## Table of minimum direct gaps for crystals that contain indium

The following table holds calculated minimum direct gaps for 9 crystals that contain indium. The calculations used PW91 and were run in GPAW. The crystal structures had been relaxed beforehand with PBEsol. Unlike the other columns, the mean atomic mass is taken from the formula, not from the calculations.

| crystal | structure | minimum direct gap (eV) | mean atomic mass (u) |
|---|---|---|---|
| AlGa2In2As5 | Cm | 0.22 | 77 |
| GaInAsP | Pm | 0.31 | 73 |
| AlIn5N6 | P31m | 0.33 | 57 |
| Sc2InN3 | I4/mmm | 0.57 | 41 |
| GaInCdO4 | R3m | 0.76 | 52 |
| GaIn3Cu4O8 | P-3m1 | 0.85 | 50 |
| GaIn2P3 | Imm2 | 0.90 | 65 |
| Sc3InO6 | Cm | 3.75 | 35 |
| InF3 | R-3c | 4.17 | 43 |

A higher mean atomic mass is, for the most part, accompanied by a smaller minimum direct gap. Compare GaIn2P3 and Sc2InN3: the first has the higher mean atomic mass, 65 u against 41 u, but its minimum direct gap is larger, 0.90 eV against 0.57 eV.